**Calculated formation energy, mean nearest-neighbour distance and band gap for crystals that contain oxygen**

Here are 11 crystals that contain oxygen with their formation energy, mean nearest-neighbour distance and band gap. These values come from PBEsol calculations run in the unnamed plane-wave code.

```
crystal     structure  formation energy (eV/atom)  mean nearest-neighbour distance (Å)  band gap (eV)
CoPdO2           R-3m                       -0.91                                1.909           0.00
Sb4TeSO4         Cmmm                       -0.85                                2.440           0.00
SnPb5O8      P4_22_12                       -1.23                                2.137           1.39
CrSbO3            R3c                       -1.56                                1.984           1.42
Ce2ZrO6         P-3m1                       -3.47                                2.242           1.87
SrZnSO           Cmcm                       -1.85                                2.224           2.31
BaSrZrTiO6         Pm                       -3.28                                2.103           2.50
GeSO3          P2_1/m                       -1.15                                1.649           3.13
ZnSi2GeO7          C2                       -2.25                                1.681           3.59
Al3InO6           R-3                       -2.61                                1.895           3.73
Si3SnO8            P2                       -2.40                                1.783           3.75
```

As a rough rule, crystals with a larger mean nearest-neighbour distance here tend to have a smaller band gap, though not in every case. SrZnSO and CoPdO2 go against the trend. The mean nearest-neighbour distance is larger for SrZnSO (2.224 Å versus 1.909 Å), but the band gap of SrZnSO (2.31 eV) is larger than that of CoPdO2 (0.00 eV).

We see the same kind of exception with Ce2ZrO6 and SnPb5O8. Although the mean nearest-neighbour distance of Ce2ZrO6 is larger (2.242 Å against 2.137 Å), its band gap is larger: 1.87 eV for Ce2ZrO6 versus 1.39 eV for SnPb5O8. In this set, Sb4TeSO4 has the largest mean nearest-neighbour distance, 2.440 Å, and GeSO3 the smallest, 1.649 Å.

Keep in mind that calculations like these do not tell you whether all of these crystals can be made. Some of them exist only on paper.